### Crystals of three elements compared by maximum atomic spin moment, degree of spin polarisation near the Fermi level and density of states near the Fermi level

The values in the following table, the maximum atomic spin moment, degree of spin polarisation near the Fermi level and density of states near the Fermi level of 6 crystals of three elements, were obtained from HSE03 calculations in the unnamed code. The crystal structures had been relaxed beforehand with a different method, PBEsol.

| crystal | structure | max. spin moment of an atom (μB) | degree of spin polarisation (%) | DOS within 0.2 eV of the Fermi level (states/eV per atom) |
|---|---|---|---|---|
| Mn3Ge2Pb | P6/mmm | 3.325 | 15.3 | 0.54 |
| Mn3ZnGe2 | P6/mmm | 3.117 | 15.7 | 0.35 |
| Mn3Ge2Sn | P6/mmm | 3.173 | 18.3 | 0.45 |
| GaCo3Ge2 | P6/mmm | 0.482 | 21.8 | 0.23 |
| Mn3CdGe2 | P6/mmm | 3.507 | 51.4 | 0.39 |
| FeNiPd2 | P4/mmm | 3.691 | 57.8 | 0.53 |

Crystals with a larger maximum atomic spin moment tend to have a higher density of states near the Fermi level as well. Mn3CdGe2 and Mn3Ge2Pb provide a counterexample. The maximum atomic spin moment of Mn3CdGe2 is larger (3.507 μB against 3.325 μB), but the density of states near the Fermi level of Mn3CdGe2 is lower (0.39 states/eV per atom against 0.54 states/eV per atom). The largest maximum atomic spin moment belongs to FeNiPd2 (3.691 μB) and the smallest to GaCo3Ge2 (0.482 μB).